We calculate the volume per atom, maximum zone-centre phonon frequency without LO shift and transverse speed of sound of 8 crystals that contain scandium with PET-OMat-S+D3(BJ), running UPET 0.3.1, and collect the results in this table.

| crystal | structure | volume per atom (Å³) | max. phonon at Γ, no LO shift (cm⁻¹) | transverse speed of sound (km/s) |
|---|---|---|---|---|
| YScB2S6 | R-3 | 20.08 | 832 | 3.12 |
| Sc7InN8 | P2/m | 11.41 | 652 | 5.43 |
| Y2ScAlN4 | C2/m | 12.10 | 622 | 4.63 |
| YSc5N6 | P4/mmm | 11.80 | 636 | 5.70 |
| YScIn2N4 | R3m | 12.74 | 598 | 3.88 |
| Y2ScInN4 | C2/m | 13.17 | 579 | 4.14 |
| YSc2InN4 | Pmm2 | 12.41 | 594 | 4.51 |
| Sc2AlN3 | I4/mmm | 10.39 | 731 | 6.24 |

As a rule, though not without exceptions, the transverse speed of sound is lower where the volume per atom is larger. YSc5N6 and Sc7InN8 run against this tendency: YSc5N6 has the larger volume per atom (11.80 Å³ against 11.41 Å³), yet its transverse speed of sound is higher (5.70 km/s against 5.43 km/s).